Table of density and volume per atom: crystals of three elements

The table gives density and volume per atom for 9 crystals of three elements, calculated with LDA in SIESTA 5.4.2. Mean atomic mass needs no calculation and is derived from the formula. LDA usually gives volumes slightly smaller than measured, and so densities slightly too high.

```json
[
  {"crystal": "TiCoMo", "structure": "Ima2", "density (g/cm³)": 8.378, "mean atomic mass (u)": 68, "volume per atom (Å³)": 13.39},
  {"crystal": "TlBiSe2", "structure": "R-3m", "density (g/cm³)": 8.303, "mean atomic mass (u)": 143, "volume per atom (Å³)": 28.56},
  {"crystal": "ZnTlF3", "structure": "cubic perovskite", "density (g/cm³)": 8.194, "mean atomic mass (u)": 65, "volume per atom (Å³)": 13.24},
  {"crystal": "Ga3As2N", "structure": "Cm", "density (g/cm³)": 5.702, "mean atomic mass (u)": 62, "volume per atom (Å³)": 18.10},
  {"crystal": "Ba4As2O", "structure": "I4/mmm", "density (g/cm³)": 5.447, "mean atomic mass (u)": 102, "volume per atom (Å³)": 31.15},
  {"crystal": "Ge5Se3S2", "structure": "R-3m", "density (g/cm³)": 5.358, "mean atomic mass (u)": 66, "volume per atom (Å³)": 20.59},
  {"crystal": "MgZnSe2", "structure": "P6_3mc", "density (g/cm³)": 4.279, "mean atomic mass (u)": 62, "volume per atom (Å³)": 24.02},
  {"crystal": "Mg8Se5S3", "structure": "I4/mmm", "density (g/cm³)": 3.747, "mean atomic mass (u)": 43, "volume per atom (Å³)": 18.99},
  {"crystal": "MgAl2H8", "structure": "P-3m1", "density (g/cm³)": 1.095, "mean atomic mass (u)": 8, "volume per atom (Å³)": 11.90}
]
```

Density ranges from 1.095 g/cm³ for MgAl2H8 to 8.378 g/cm³ for TiCoMo. Crystals with a higher density mostly have a higher mean atomic mass as well. ZnTlF3 and Ba4As2O go against this tendency. The density of ZnTlF3 is 8.194 g/cm³ and that of Ba4As2O is 5.447 g/cm³, but the mean atomic mass of ZnTlF3, 65 u, is lower than that of Ba4As2O, 102 u. Ba4As2O is less dense than ZnTlF3 despite heavier atoms. Its atoms take up more room, at 31.15 Å³ against 13.24 Å³ per atom, and that accounts for the difference. Mean atomic mass values of 62 u for Ga3As2N and 66 u for Ge5Se3S2 give another exception: the mean atomic mass of Ga3As2N is lower, although its density is higher (5.702 g/cm³ against 5.358 g/cm³). The volume per atom of Ge5Se3S2, 20.59 Å³, exceeds that of Ga3As2N, 18.10 Å³, enough to make Ge5Se3S2 the less dense of the two although its atoms are heavier. Averaged over the 3 crystals that contain magnesium, the density is 3.040 g/cm³, against 6.897 g/cm³ for the rest. With density 8.303 g/cm³ for TlBiSe2 and 8.194 g/cm³ for ZnTlF3, the two are close, yet their mean atomic masses differ clearly: 143 u against 65 u.